Take 9 crystals of space group P6_3/mmc that contain oxygen. Their lattice parameter a and band gap, as listed below, were obtained from optB88-vdW calculations in SIESTA 5.4.2. The mean atomic mass is the exception among the columns. It follows from the formula alone.

\begin{tabular}{lrrr}
\hline
crystal & a (Å) & mean atomic mass (u) & band gap (eV) \\
\hline
YAlO3 & 3.48 & 33 & 3.6 \\
SrO & 4.28 & 52 & 2.6 \\
CuScO2 & 3.22 & 35 & 2.5 \\
YAgO2 & 3.51 & 57 & 2.5 \\
ScAuO2 & 3.24 & 68 & 1.7 \\
WO2 & 2.84 & 72 & 1.0 \\
RbScO2 & 3.28 & 41 & 0.7 \\
NbO2 & 2.98 & 42 & 0.0 \\
TaO2 & 2.97 & 71 & 0.0 \\
\hline
\end{tabular}

Now compare the band gap with the lattice parameter a. Crystals whose band gap is larger mostly have a larger lattice parameter a too. This is a tendency, not a strict rule. Compare CuScO2 with RbScO2. The band gap is 2.5 eV for CuScO2 and 0.7 eV for RbScO2. The lattice parameter a is 3.22 Å for CuScO2 and 3.28 Å for RbScO2. So here the trend breaks, since the lattice parameter a of CuScO2 is smaller. WO2 and NbO2 are another case. Compare the band gap first: 1.0 eV for WO2 and 0.0 eV for NbO2. So WO2 has the larger band gap. Now the lattice parameter a: 2.84 Å for WO2 and 2.98 Å for NbO2. So the lattice parameter a of WO2 is smaller, which goes against the tendency. SrO has the largest lattice parameter a here, 4.28 Å. WO2 has the smallest, 2.84 Å.